## Crystals with the spinel structure that contain sulfur: formation energy and mean nearest-neighbour distance

Each of the 12 crystals with the spinel structure that contain sulfur below appears with its formation energy and mean nearest-neighbour distance, computed with MACE-MPA-0 in MACE 0.3.16.

\begin{tabular}{lrr}
\hline
crystal & formation energy (eV/atom) & mean nearest-neighbour distance (Å) \\
\hline
Lu2ZnS4 & -1.6961 & 2.478 \\
Lu2CdS4 & -1.6879 & 2.614 \\
Lu2HgS4 & -1.5262 & 2.638 \\
MgAl2S4 & -1.1861 & 2.431 \\
Al2CdS4 & -0.9553 & 2.456 \\
MgIn2S4 & -0.8190 & 2.529 \\
Cr2FeS4 & -0.5467 & 2.306 \\
In2HgS4 & -0.4607 & 2.607 \\
Co2NiS4 & -0.4592 & 2.199 \\
CuRh2S4 & -0.4502 & 2.327 \\
FeCo2S4 & -0.4303 & 2.160 \\
FeNi2S4 & -0.3770 & 2.163 \\
\hline
\end{tabular}

At 2.638 Å, the mean nearest-neighbour distance of Lu2HgS4 is the largest in the table, while FeCo2S4 has the smallest, 2.160 Å. On the whole, the mean nearest-neighbour distance runs against the formation energy, with a higher formation energy usually accompanied by a smaller mean nearest-neighbour distance. For In2HgS4 and MgAl2S4, the tendency is reversed. Although In2HgS4 has the higher formation energy (-0.4607 eV/atom against -1.1861 eV/atom), its mean nearest-neighbour distance of 2.607 Å is larger than that of MgAl2S4, 2.431 Å. Down one group of the periodic table, with all else unchanged, the mean nearest-neighbour distance increases at every step: Lu2ZnS4 2.478 Å, Lu2CdS4 2.614 Å, Lu2HgS4 2.638 Å.